### Calculated outward shift of the neighbours and maximum shift of a host atom of carbon vacancies

The table below lists the calculated outward shift of the neighbours and maximum shift of a host atom of 18 carbon vacancies, obtained with SevenNet-l3i5 in SevenNet 0.13.0.

```
crystal	crystal structure	defect	mean outward shift of neighbours (Å)	max. shift of a host atom (Å)
Ta2NbCN2	Pm	C vacancy, cell of 35 atoms	0.027	0.064
TiTaC2	Pmm2	C vacancy (next to 2 Ta and 4 Ti), cell of 31 atoms	0.101	0.176
YCI	–	C vacancy, sheet, cell of 23 atoms	-0.636	0.636
SiC	wurtzite	C vacancy, cell of 47 atoms	-0.086	0.090
HfC	zinc blende	C vacancy, cell of 31 atoms	0.130	0.130
WMo4C5	Amm2	C vacancy (site 1 of 3), cell of 29 atoms	0.020	0.034
Hf4CN3	Cmmm	C vacancy, cell of 31 atoms	0.000	0.066
RuC2	Pmmn	C vacancy, cell of 23 atoms	0.057	1.237
SnC	zinc blende	C vacancy, cell of 31 atoms	-0.029	0.029
Hf4WC5	R-3m	C vacancy (site 2 of 3), cell of 29 atoms	0.085	0.085
Si2GeSnC2	P3m1	C vacancy (next to 4 Si), cell of 23 atoms	-0.202	1.396
GeC	P6_3mc	C vacancy (site 1 of 2), −2% biaxial strain in the (0001) plane, cell of 31 atoms	-0.051	0.083
Ti3VSi2C2	P3m1	C vacancy (next to 6 Ti), cell of 31 atoms	0.081	0.084
Hf3GaC	Cmcm	C vacancy, cell of 29 atoms	0.051	0.066
Ga4C	R-3m	C vacancy (2-fold site), cell of 29 atoms	0.764	0.764
CoCO3	R-3c	C vacancy, cell of 39 atoms	0.382	0.432
WSiC2	R3m	C vacancy (4-fold site), cell of 27 atoms	0.094	0.656
Si6GeSn2C7	P3m1	C vacancy (site 7 of 7), cell of 47 atoms	-0.029	0.256
```

For this set, knowing outward shift of the neighbours tells us little about maximum shift of a host atom. Reading down the column, the C vacancy in Si2GeSnC2 has the largest maximum shift of a host atom, 1.396 Å, and the C vacancy in SnC the smallest, 0.029 Å.